Table of defect formation energy, outward shift of the neighbours and maximum shift of a host atom for point defects in crystals that contain silicon

Calculations with PBEsol, performed in VASP 6.6.1, provide the defect formation energy, outward shift of the neighbours and maximum shift of a host atom of the 9 point defects in crystals that contain silicon shown below.

| crystal | crystal structure | defect | defect formation energy (eV) | mean outward shift of neighbours (Å) | max. shift of a host atom (Å) |
|---|---|---|---|---|---|
| SiGeO4 | I4_1md | Si-on-Ge antisite, cell of 48 atoms | -3.08 | -0.072 | 0.079 |
| SiC | P3m1 | C vacancy (site 2 of 5), cell of 39 atoms | 3.44 | -0.002 | 0.100 |
| Si3N4 | P31c | Si-on-N antisite (site 2 of 4), cell of 28 atoms | 10.79 | 0.372 | 0.376 |
| Ge2SiN4 | Imma | Si vacancy, cell of 27 atoms | 8.92 | 0.409 | 0.675 |
| GeSiC2 | P-4m2 | C vacancy (next to 4 Ge), cell of 31 atoms | 2.19 | -0.012 | 0.030 |
| NiPdSi4 | R-3m | Si-on-Pd antisite, cell of 24 atoms | 1.91 | 0.009 | 0.028 |
| Si9Ge | R3m | Si vacancy (site 9 of 9), cell of 29 atoms | 2.57 | -0.317 | 0.351 |
| WMo2Si6 | C222 | W vacancy, cell of 35 atoms | 2.68 | -0.078 | 0.129 |
| SiGe5N8 | R-3m | Ge vacancy (6-fold site), cell of 27 atoms | 7.57 | 0.139 | 0.216 |

Across the table, the maximum shift of a host atom is usually larger where the defect formation energy is higher. Against this tendency, the maximum shift of a host atom of the C vacancy in SiC is smaller than that of the Si vacancy in Si9Ge, 0.100 Å as opposed to 0.351 Å, even though the C vacancy in SiC has the higher defect formation energy of the two (3.44 eV as opposed to 2.57 eV). Values of the maximum shift of a host atom extend from 0.675 Å in the case of the Si vacancy in Ge2SiN4 to 0.028 Å in the case of the Si-on-Pd antisite in NiPdSi4.

Each defect is neutral, and its energy is taken relative to the pure elements with which atoms are exchanged.